The following density of states near the Fermi level and Fermi velocity of 9 crystals with the Heusler structure were calculated with Elk 10.4.9 at the LDA level. All crystal structures are those relaxed with r2SCAN before the present runs. Mean atomic masses are taken from the formulas, not from the calculations.

| crystal | mean atomic mass (u) | DOS within 0.2 eV of the Fermi level (states/eV per atom) | mean Fermi velocity (×10⁵ m/s) |
|---|---|---|---|
| LiPd2Si | 62.0 | 0.42 | 7.58 |
| LiGa2Pd | 63.2 | 0.25 | 10.20 |
| LiMg2Hg | 64.0 | 0.25 | 11.10 |
| LiMg2Tl | 65.0 | 0.29 | 7.17 |
| LiPd2Ge | 73.1 | 0.46 | 6.97 |
| TiPd2Sn | 94.9 | 0.63 | 3.36 |
| LuPd2Sn | 126.6 | 0.45 | 5.73 |
| YInAu2 | 149.4 | 0.43 | 8.31 |
| YTlAu2 | 171.8 | 0.45 | 8.41 |

A higher Fermi velocity generally goes with a lower density of states near the Fermi level across these crystals. The tendency does not hold for YTlAu2 and LiMg2Tl. With a higher Fermi velocity (8.41 ×10⁵ m/s against 7.17 ×10⁵ m/s), YTlAu2 still has a higher density of states near the Fermi level (0.45 states/eV per atom against 0.29 states/eV per atom). Averaged over the 5 crystals that contain lithium, the density of states near the Fermi level is 0.33 states/eV per atom, compared with 0.49 states/eV per atom for the rest.